## Band gap and net spin moment per atom across crystals that contain hydrogen

The table below lists the band gap and net spin moment per atom of 14 crystals that contain hydrogen, all calculated with rev-vdW-DF2 in VASP.

```
crystal            band gap (eV)  net moment per atom (μB)
FeAgH4 (Cmmm)                0.0                     0.297
MgFeSn2H6 (Amm2)             0.0                     0.136
NaFeH4 (Cmmm)                0.0                     0.294
FeH2O2 (P-3m1)               0.0                     0.800
LiFeH4 (Cmmm)                0.0                     0.288
FeH2O2 (C2/m)                0.2                     0.000
CuH4Cl2O2 (Pmna)             0.6                     0.111
CuSiH12N2O6 (P-1)            0.6                     0.045
CuGeH12N2O6 (P-1)            0.6                     0.045
NiH2O2 (C2/m)                0.9                     0.000
NiH2O2 (P-3m1)               0.9                     0.400
NiH12N6O4 (C2/m)             0.9                     0.087
MnH4Cl2O2 (C2/m)             1.5                     0.556
MnH4SCl2O (C2)               1.5                     0.556
```

Splitting the table: 3 crystals contain nitrogen, and their mean net spin moment per atom is 0.059 μB, against 0.313 μB for the remaining ones. Sorting by band gap tells little about net spin moment per atom. The two look unrelated in this set.